Crystals of two elements: volume per atom and formation energy

The table below lists the volume per atom and formation energy of 18 crystals of two elements, all calculated with PBEsol in GPAW.

```json
[
  {"crystal": "Ge5C7", "structure": "Cm", "volume per atom (Å³)": 11.14, "formation energy (eV/atom)": 0.9774},
  {"crystal": "MnSi", "structure": "zinc blende", "volume per atom (Å³)": 18.81, "formation energy (eV/atom)": 0.8419},
  {"crystal": "AgMo", "structure": "Pmma", "volume per atom (Å³)": 15.78, "formation energy (eV/atom)": 0.4704},
  {"crystal": "FePb2", "structure": "rutile", "volume per atom (Å³)": 23.57, "formation energy (eV/atom)": 0.3830},
  {"crystal": "Ag3Ir", "structure": "Pmm2", "volume per atom (Å³)": 15.86, "formation energy (eV/atom)": 0.3284},
  {"crystal": "RuSi", "structure": "P6_3/mmc", "volume per atom (Å³)": 16.67, "formation energy (eV/atom)": 0.0164},
  {"crystal": "Si11Ge", "structure": "P3m1", "volume per atom (Å³)": 20.34, "formation energy (eV/atom)": 0.0058},
  {"crystal": "W3Mo2", "structure": "C2/m", "volume per atom (Å³)": 15.55, "formation energy (eV/atom)": -0.0050},
  {"crystal": "AgPd", "structure": "R-3m", "volume per atom (Å³)": 15.50, "formation energy (eV/atom)": -0.0529},
  {"crystal": "CdAg", "structure": "CsCl type", "volume per atom (Å³)": 18.00, "formation energy (eV/atom)": -0.0814},
  {"crystal": "V3Al", "structure": "Fm-3m", "volume per atom (Å³)": 13.53, "formation energy (eV/atom)": -0.0894},
  {"crystal": "BaIn4", "structure": "I4/mmm", "volume per atom (Å³)": 29.03, "formation energy (eV/atom)": -0.4095},
  {"crystal": "AlCo", "structure": "P2_13", "volume per atom (Å³)": 11.82, "formation energy (eV/atom)": -0.4334},
  {"crystal": "PdGe", "structure": "Pnma", "volume per atom (Å³)": 15.82, "formation energy (eV/atom)": -0.5164},
  {"crystal": "LaIn3", "structure": "Cu3Au type", "volume per atom (Å³)": 25.87, "formation energy (eV/atom)": -0.5325},
  {"crystal": "Y5Ge3", "structure": "P6_3/mcm", "volume per atom (Å³)": 24.29, "formation energy (eV/atom)": -0.8858},
  {"crystal": "HfSe2", "structure": "fluorite", "volume per atom (Å³)": 22.62, "formation energy (eV/atom)": -0.9622},
  {"crystal": "Fe7O8", "structure": "R-3m", "volume per atom (Å³)": 9.84, "formation energy (eV/atom)": -0.9776}
]
```

As for the volume per atom, the two ends of the range are marked by BaIn4 with 29.03 Å³ and by Fe7O8 with 9.84 Å³. A plot of the volume per atom against the formation energy would show the points scattered without a clear trend. HfSe2 and Fe7O8 have nearly equal formation energies, -0.9622 eV/atom and -0.9776 eV/atom, yet quite different volumes per atom, 22.62 Å³ and 9.84 Å³.